Calculated volume per atom and shear modulus of crystals of three elements

The table that follows reports the volume per atom and shear modulus of 16 crystals of three elements, each calculated with PBEsol in the unnamed code.

| crystal | structure | volume per atom (Å³) | shear modulus (GPa) |
|---|---|---|---|
| GaIrO4 | I4_1md | 10.27 | 99.21 |
| HfMnN2 | P3m1 | 10.71 | 93.70 |
| Sc3GaN4 | Pmmm | 10.76 | 141.93 |
| TaGaO4 | I4_1/amd | 11.02 | 83.50 |
| ScHfN2 | R-3m | 11.25 | 184.80 |
| TiCu4Pt | F-43m | 12.49 | 77.87 |
| Al4Rh3Ru | Im-3m | 13.09 | 122.64 |
| Si3SnC2 | Cm | 14.98 | 75.46 |
| HfIrSi | P-62m | 15.45 | 118.82 |
| BeCu3S4 | P-43m | 16.11 | 31.16 |
| Cd2SO | P4/mmm | 16.41 | 42.12 |
| CoAuSn8 | C222 | 23.17 | 32.16 |
| La2CuAu | P4/mmm | 24.33 | 19.59 |
| Cd2TeSe | R-3m | 24.60 | 25.22 |
| NaAgTe | P4/nmm | 24.77 | 12.97 |
| TaCu3Te4 | P-43m | 25.13 | 23.91 |

The largest volume per atom in the table belongs to TaCu3Te4 (25.13 Å³), and the smallest belongs to GaIrO4 (10.27 Å³). The shear modulus and the volume per atom largely run against each other, so a higher shear modulus mostly comes with a smaller volume per atom. The trend does not hold for ScHfN2 and GaIrO4. Although the shear modulus of ScHfN2, 184.80 GPa, is higher than that of GaIrO4, 99.21 GPa, its volume per atom is larger, at 11.25 Å³ against 10.27 Å³. Averaged over the 3 crystals that contain tellurium, the volume per atom is 24.83 Å³, compared with 14.62 Å³ for the remaining ones.